I calculated the formation energy, density of states near the Fermi level and volume per atom of 10 crystals that contain antimony with PBE, using GPAW, and collected the results in the following table.

```
crystal	structure	formation energy (eV/atom)	DOS within 0.2 eV of the Fermi level (states/eV per atom)	volume per atom (Å³)
Zn6AlSb	R-3m	0.110	0.348	18.1
PdSb	NiAs type	-0.423	0.476	21.1
NiSb	zinc blende	0.182	0.855	23.1
AuSn2Sb	P-3m1	-0.039	0.474	27.3
AuSn8Sb	C222	0.026	0.497	28.1
Na3Sb	Pmm2	-0.226	0.267	28.9
SnSb	P4/mmm	0.035	0.570	29.5
BaSrCd4Sb4	P2/m	-0.532	0.037	32.3
LaSb	rock salt	-1.278	0.132	35.0
CsSbP2	Fd-3m	0.404	0.954	47.5
```

CsSbP2 had the highest density of states near the Fermi level of all the crystals, 0.954 states/eV per atom, whereas the density of states near the Fermi level of BaSrCd4Sb4 was the lowest, 0.037 states/eV per atom. When the crystals were compared, those with a higher density of states near the Fermi level mostly also had a higher formation energy. This did not hold for PdSb and Zn6AlSb. The density of states near the Fermi level of PdSb was higher, 0.476 states/eV per atom against 0.348 states/eV per atom, yet its formation energy was lower, -0.423 eV/atom against 0.110 eV/atom. PBE usually gives volumes slightly larger than measured ones, and therefore densities that are slightly too low.